# Computed density of states near the Fermi level and maximum zone-centre phonon frequency without LO shift of crystals that contain gallium

Calculations with SOGGA in VASP gave density of states near the Fermi level and maximum zone-centre phonon frequency without LO shift for 6 crystals that contain gallium. The table collects the results.

\begin{tabular}{lrrr}
\hline
crystal & structure & DOS within 0.2 eV of the Fermi level (states/eV per atom) & max. phonon at Γ, no LO shift (cm⁻¹) \\
\hline
AlGa2AsN2 & P3m1 & 0.2 & 639.9 \\
Ga2InAsN2 & P3m1 & 0.1 & 603.3 \\
Ga2SbAsN2 & P3m1 & 0.2 & 571.7 \\
AlGaCo2 & Heusler & 0.6 & 351.4 \\
AlGaRu2 & Heusler & 0.8 & 332.6 \\
AlGaNi2 & Heusler & 0.4 & 320.9 \\
\hline
\end{tabular}

The density of states near the Fermi level is highest for AlGaRu2 (0.8 states/eV per atom). It is lowest for Ga2InAsN2 (0.1 states/eV per atom). A higher density of states near the Fermi level mostly goes with a lower maximum zone-centre phonon frequency without LO shift. This is a tendency, not a strict rule. Compare AlGa2AsN2 with Ga2InAsN2. The density of states near the Fermi level of AlGa2AsN2 is higher: 0.2 states/eV per atom against 0.1 states/eV per atom. The maximum zone-centre phonon frequency without LO shift of AlGa2AsN2 is higher: 639.9 cm⁻¹ against 603.3 cm⁻¹.